Here we compare 8 crystals with the zinc-blende structure. For each, the table gives the bulk modulus, volume per atom and shear modulus. These were calculated with SevenNet-l3i5, using SevenNet 0.13.0.

| crystal | bulk modulus (GPa) | volume per atom (Å³) | shear modulus (GPa) |
|---|---|---|---|
| GaN | 175 | 11.8 | 89.34 |
| BAs | 126 | 14.0 | 58.38 |
| TaC | 223 | 14.1 | 51.84 |
| SnC | 129 | 16.5 | 66.04 |
| BeSe | 79 | 17.4 | 42.43 |
| PtSi | 107 | 19.9 | 4.36 |
| CdS | 53 | 26.2 | 15.32 |
| GeSn | 55 | 28.9 | 15.55 |

Of all crystals in the table, GeSn has the largest volume per atom, at 28.9 Å³. The smallest volume per atom belongs to GaN, at 11.8 Å³. Crystals with a higher shear modulus mostly have a smaller volume per atom. This is a tendency, not a strict rule. One exception is GeSn against PtSi. GeSn has the higher shear modulus (15.55 GPa against 4.36 GPa). Yet its volume per atom is larger: 28.9 Å³ against 19.9 Å³.